The following table gives the net spin moment per atom, band gap on the k-point mesh and formation energy for 15 crystals of space group Cm. The values are results of PBE+U calculations run in VASP. Zero stands for any gap under 0.1 eV. Unlike the other columns, the mean atomic mass is derived from the formula alone and not from the calculations.

```
crystal      net moment per atom (μB)  gap on the k-point mesh (eV)  mean atomic mass (u)  formation energy (eV/atom)
Sr3V2AlO9                        0.07                          0.78                  35.7                       −3.04
Ta6FePb2O18                      0.15                          3.12                  68.3                       −2.94
Rb3ZnCo2F9                       0.40                          3.34                  40.7                       −2.70
Ta4Fe3O13                        0.20                          2.13                  55.0                       −2.68
VTl3F7                           0.09                          1.84                  72.5                       −2.56
MgV4CoO8                         0.00                          1.56                  29.6                       −2.48
MgCr3Fe2O8                       0.43                          2.17                  30.0                       −2.27
RbFeSn3O8                        0.00                          1.64                  48.1                       −2.02
Mn5FeO8                          0.07                          0.78                  32.8                       −1.97
Mn6CrBiO12                       1.35                          0.00                  39.1                       −1.94
Zn3InFeO6                        0.00                          1.29                  42.1                       −1.81
MgZnFe10O16                      0.00                          1.73                  32.3                       −1.79
Rb5KCo2O5                        0.00                          1.18                  51.1                       −1.37
ZnCo7O8                          0.19                          0.99                  37.9                       −1.36
Na7Ni5AgO10                      0.26                          0.52                  31.4                       −1.24
```

No clear relation between net spin moment per atom and formation energy can be seen in this table.